## Crystals of four elements and their calculated minimum direct gap and volume per atom

For this numerical experiment the minimum direct gap and volume per atom of 8 crystals of four elements were calculated with r2SCAN, using the unnamed plane-wave code, and the results are collected in the following table.

```
crystal    structure  minimum direct gap (eV)  volume per atom (Å³)
ZnCd2Se2S      I-4m2                    1.325                 25.56
BeAg2SnS4        I-4                    1.411                 21.21
ZnSnAsP           Cc                    0.760                 23.90
Ba2YTaO6        C2/m                    4.097                 15.09
SrCd2AsP        P4mm                    1.113                 27.99
Sr6TeCN2      P4/mmm                    0.373                 25.87
LaZnSbO       P4/nmm                    0.203                 21.46
ZnSnPbSe4        I-4                    1.447                 31.49
```

Comparing the minimum direct gap with the volume per atom, we find no consistent pattern in these data. The volume per atom spans a range from 15.09 Å³ for Ba2YTaO6 up to 31.49 Å³ for ZnSnPbSe4. These results say nothing about whether all of the crystals can be made, and some of them have so far existed only on paper.